# Table of Poisson's ratio and elastic constant C13 for a set of crystals that contain lithium

Listed below are the Poisson's ratio and elastic constant C13 of 10 crystals that contain lithium. All values are calculated, with MACE-MPA-0+D3(BJ) as the method and MACE as the program.

```
crystal            Poisson's ratio  C13 (GPa)
LiNbO3 (R3c)                  0.28         59
Li2TaNbO6 (R-3)               0.23         99
Li2NbVO6 (R-3)                0.25         98
LiInSe2 (P-4m2)               0.33         30
NaLiTa2O6 (R3)                0.24         80
LiGaSe2 (I-42d)               0.30         37
LiAuO (I4/mmm)                0.33         44
Li4GaIn3Se8 (R3m)             0.34         21
LiScO2 (P4_12_12)             0.35         53
Li2MgO2 (P-3m1)               0.21         59
```

The Poisson's ratio ranges from 0.21 for Li2MgO2 to 0.35 for LiScO2. A higher Poisson's ratio is, for the most part, accompanied by a lower elastic constant C13. Li2NbVO6 and Li2MgO2 form an exception: the higher Poisson's ratio belongs to Li2NbVO6 (0.25, compared with 0.21), whereas its elastic constant C13 (98 GPa) is higher than that of Li2MgO2 (59 GPa).